**Volume per atom and density of crystals that contain arsenic**

Calculations with SevenNet-0 in SevenNet 0.13.0 gave the volume per atom and density of the 19 crystals that contain arsenic listed here. The column of mean atomic masses was obtained from the formulas, not from the calculations.

```
crystal	mean atomic mass (u)	volume per atom (Å³)	density (g/cm³)
Pt2SbAs (P-6m2)	146.71	19.887	12.3
BaCuRuAs2 (I-4m2)	90.36	21.622	6.9
Zr3As4 (I-43d)	81.91	19.694	6.9
Ga2BiAs (P3m1)	105.84	28.228	6.2
AlIn5As3N3 (Cm)	72.32	20.750	5.8
Ga3InBiAs3 (Amm2)	94.72	27.494	5.7
SrZn2As2 (P-3m1)	73.64	23.160	5.3
In5Sb2As2P (R3m)	99.84	31.615	5.2
Ga2InAs3 (Imm2)	79.84	25.641	5.2
AlIn3As4 (P-43m)	83.89	28.032	5.0
Zn2SiSnAs4 (Ama2)	72.16	24.496	4.9
Al2In3As5 (Cm)	77.30	27.012	4.8
Zr4As4C (I4/mmm)	75.18	26.937	4.6
Al2InAs3 (Imm2)	65.59	25.394	4.3
Al4Sb3As (P-43m)	68.52	28.356	4.0
MgGeAsP (I2_12_12_1)	50.71	23.973	3.5
Al4SbAsP2 (Pmm2)	45.82	23.254	3.3
Mg2AsCl (R-3m)	39.75	21.698	3.0
Li3As (P6/mmm)	23.94	21.815	1.8
```

In5Sb2As2P showed the largest volume per atom in the table (31.615 Å³), while the smallest volume per atom, 19.694 Å³, was found for Zr3As4. The mean atomic mass and the volume per atom showed no evident connection among these crystals. Averaged over the 7 crystals that contain indium, the volume per atom was 26.563 Å³, and over the rest 23.593 Å³.